For 15 crystals of two elements, the volume per atom and density were calculated in Quantum ESPRESSO 7.5 at the PBEsol+D3 level and are listed below. Mean atomic masses were derived from the formulas, not obtained from the calculations.

```
crystal    structure  volume per atom (Å³)  mean atomic mass (u)  density (g/cm³)
CuPt            R-3m                  13.0                129.31            16.52
WMo             Cmmm                  15.2                139.90            15.23
CuPd            R-3m                  12.7                 84.98            11.09
PbO           P4/nmm                  19.1                111.60             9.68
MoGe2         I4/mmm                  14.6                 80.40             9.18
MnNi3     Cu3Au type                  10.5                 57.75             9.17
TiMo            Cmmm                  15.0                 71.91             7.98
TlBr       CsCl type                  29.8                142.14             7.91
NbTe2      CdI2 type                  24.6                116.04             7.83
SnO           P4/nmm                  16.7                 67.35             6.70
FeO        rock salt                   9.5                 35.92             6.27
TiAs       NiAs type                  16.8                 61.39             6.08
MoS2             R3m                  16.9                 53.36             5.25
MgSe     zinc blende                  25.4                 51.64             3.37
LiF        rock salt                   7.8                 12.97             2.76
```

Mean atomic mass and density tend to rise together here, with some exceptions. Against the tendency, TlBr shows a higher mean atomic mass than CuPd (142.14 u vs. 84.98 u), while its density is lower (7.91 g/cm³ vs. 11.09 g/cm³). The lower density of TlBr despite its heavier atoms comes from the space they occupy, 29.8 Å³ per atom against 12.7 Å³ for CuPd. The same break in the pattern appears for NbTe2 and MoGe2. NbTe2's mean atomic mass is higher, at 116.04 u against 80.40 u, whereas NbTe2's density is lower, at 7.83 g/cm³ against 9.18 g/cm³. Compared with MoGe2, NbTe2 has heavier atoms, yet it is less dense. The larger volume per atom, 24.6 Å³ against 14.6 Å³, accounts for this. The highest density in the table belongs to CuPt (16.52 g/cm³), the lowest to LiF (2.76 g/cm³). WMo and TlBr have nearly the same mean atomic mass (139.90 u and 142.14 u) but clearly different densities (15.23 g/cm³ and 7.91 g/cm³).